### Comparing sulfur vacancies by gap between filled and empty levels and outward shift of the neighbours

Here are 13 sulfur vacancies with their gap between filled and empty levels and outward shift of the neighbours. Every value comes from a PBEsol calculation run in VASP.

```
crystal,crystal structure,defect,gap between filled and empty levels (eV),mean outward shift of neighbours (Å)
Ge6Te3SeS2,P1,"S vacancy (site 1 of 2), cell of 23 atoms",0.00,-0.04
ZrHfS4,–,"S vacancy (next to 2 Hf and 1 Zr), sheet, cell of 35 atoms",0.00,0.38
NiS,P4_2/mmc,"S vacancy, cell of 31 atoms",0.02,-0.05
Pb5Se3S2,C2/m,"S vacancy, cell of 29 atoms",0.19,-0.02
MgZn5Te2S4,P3m1,"S vacancy (site 2 of 4), cell of 35 atoms",0.32,0.00
Mg3Cd3SeS5,P3m1,"S vacancy (site 3 of 5), cell of 35 atoms",0.78,-0.12
W2MoSe2S4,–,"S vacancy (site 2 of 4), sheet, cell of 26 atoms",1.23,-0.03
Zn6SeS5,P3m1,"S vacancy (site 3 of 5), cell of 35 atoms",1.24,-0.32
CdZnS2,R3m,"S vacancy (next to 4 Zn), cell of 31 atoms",1.27,-0.06
Mg2Zn3S5,R3m,"S vacancy (site 2 of 5), cell of 29 atoms",1.82,-0.25
MgZn3S4,P3m1,"S vacancy (site 3 of 4), +1% biaxial strain in the (0001) plane, cell of 31 atoms",1.88,-0.19
MgS,wurtzite,"S vacancy, +1.6% biaxial strain in the (0001) plane, cell of 35 atoms",2.00,-0.20
ZnS,P6_3mc,"S vacancy (site 2 of 3), cell of 35 atoms",2.01,-0.27
```

Of all the crystals here, the S vacancy in ZrHfS4 has the largest outward shift of the neighbours (0.38 Å) and the S vacancy in Zn6SeS5 the smallest (−0.32 Å). The gap between filled and empty levels generally moves against the outward shift of the neighbours. Crystals with a larger outward shift of the neighbours mostly show a smaller gap between filled and empty levels, even if not all of them do. Compare the S vacancy in MgZn5Te2S4 with the S vacancy in Ge6Te3SeS2. The S vacancy in MgZn5Te2S4 has a larger outward shift of the neighbours, 0.00 Å against −0.04 Å, and still its gap between filled and empty levels, at 0.32 eV, is larger than that of the S vacancy in Ge6Te3SeS2, at 0.00 eV. A further case involves the S vacancy in MgZn3S4 and the S vacancy in Zn6SeS5: although the S vacancy in MgZn3S4 has the larger outward shift of the neighbours, −0.19 Å to the −0.32 Å of the S vacancy in Zn6SeS5, the gap between filled and empty levels of the S vacancy in MgZn3S4 is larger, 1.88 eV against 1.24 eV. Among the 6 crystals that contain zinc, the mean outward shift of the neighbours is −0.18 Å. The remaining crystals average −0.01 Å.